Band gap and volume per atom across crystals that contain boron

We calculated the band gap and volume per atom of 8 crystals that contain boron with OFR2, using VASP 6.6.1, and collect the values below. Unlike the other columns, the mean atomic mass comes from the formula and not from the calculations.

```json
[
  {"crystal": "AlB2N3", "structure": "P-4m2", "band gap (eV)": 2.458, "mean atomic mass (u)": 15.10, "volume per atom (Å³)": 7.349},
  {"crystal": "MoB", "structure": "Cmcm", "band gap (eV)": 0.000, "mean atomic mass (u)": 53.38, "volume per atom (Å³)": 10.257},
  {"crystal": "Mg3BN3", "structure": "P4/mmm", "band gap (eV)": 0.311, "mean atomic mass (u)": 17.96, "volume per atom (Å³)": 10.564},
  {"crystal": "BP", "structure": "R-3m", "band gap (eV)": 0.866, "mean atomic mass (u)": 20.89, "volume per atom (Å³)": 11.757},
  {"crystal": "Al3BP2N2", "structure": "P-4m2", "band gap (eV)": 0.547, "mean atomic mass (u)": 22.71, "volume per atom (Å³)": 12.895},
  {"crystal": "Cd3BN3", "structure": "P4/mmm", "band gap (eV)": 0.000, "mean atomic mass (u)": 55.72, "volume per atom (Å³)": 13.387},
  {"crystal": "BAs", "structure": "R-3m", "band gap (eV)": 0.363, "mean atomic mass (u)": 42.87, "volume per atom (Å³)": 13.915},
  {"crystal": "BSb", "structure": "R-3m", "band gap (eV)": 0.000, "mean atomic mass (u)": 66.28, "volume per atom (Å³)": 18.447}
]
```

The series BP 0.866 eV, BAs 0.363 eV, BSb 0.000 eV replaces one element by the next heavier one in its group. The band gap drops each time. As the mean atomic mass grows, the band gap tends to fall, though not in every case. Al3BP2N2 and Mg3BN3 go against this tendency. Al3BP2N2 has the higher mean atomic mass (22.71 u against 17.96 u), yet its band gap, 0.547 eV, is larger than that of Mg3BN3, 0.311 eV.